All values in the table are calculated results: the formation energy, elastic constant C13, volume per atom and elastic constant C12 of 6 crystals that contain copper, obtained with PBE+D3(BJ) in VASP.

| crystal | structure | formation energy (eV/atom) | C13 (GPa) | volume per atom (Å³) | C12 (GPa) |
|---|---|---|---|---|---|
| CuSnO2 | I4mm | −0.88 | 55.87 | 15.69 | 108 |
| GaCuO2 | P4mm | −0.74 | 1.54 | 12.27 | 121 |
| CuO | P4_2/mmc | −0.56 | 131.15 | 10.95 | 79 |
| Cu2ICl | P4mm | −0.31 | 18.42 | 21.62 | 13 |
| CuCl2 | P4/mmm | −0.31 | −1.49 | 24.97 | 48 |
| CuAsPCl | P3m1 | −0.16 | 32.65 | 18.21 | 37 |

The highest elastic constant C13 we found belongs to CuO, at 131.15 GPa. The lowest belongs to CuCl2, at −1.49 GPa. When we compare the elastic constant C13 with the volume per atom, we see that a higher elastic constant C13 usually comes with a smaller volume per atom.

CuAsPCl and GaCuO2 depart from this pattern. The elastic constant C13 is higher for CuAsPCl (32.65 GPa) than for GaCuO2 (1.54 GPa), yet the volume per atom of CuAsPCl, at 18.21 Å³, is larger than the 12.27 Å³ found for GaCuO2. The 3 crystals that contain chlorine have a mean elastic constant C13 of 16.53 GPa, compared with 62.85 GPa for the others.